**Table of crystals of space group Cmmm that contain oxygen with lattice parameter a and degree of spin polarisation near the Fermi level**

The following table holds lattice parameter a and degree of spin polarisation near the Fermi level of 11 crystals of space group Cmmm that contain oxygen, as computed with PBE in SIESTA 5.4.2.

| crystal | a (Å) | degree of spin polarisation (%) |
|---|---|---|
| TiTaO4 | 6.664 | 61 |
| HfVO4 | 6.591 | 100 |
| TaRuO4 | 6.550 | 49 |
| CrMoO4 | 6.536 | 44 |
| TiVO4 | 6.513 | 100 |
| MnMoO4 | 6.500 | 13 |
| VSO | 6.470 | 71 |
| VSeO | 6.438 | 85 |
| MnPtO4 | 6.361 | 43 |
| VFeO4 | 6.342 | 69 |
| MnCrO4 | 6.271 | 75 |

Among these crystals, 5 contain vanadium. Their degree of spin polarisation near the Fermi level averages 85 %, while the rest average 48 %. We find no clear link between the degree of spin polarisation near the Fermi level and the lattice parameter a for these crystals.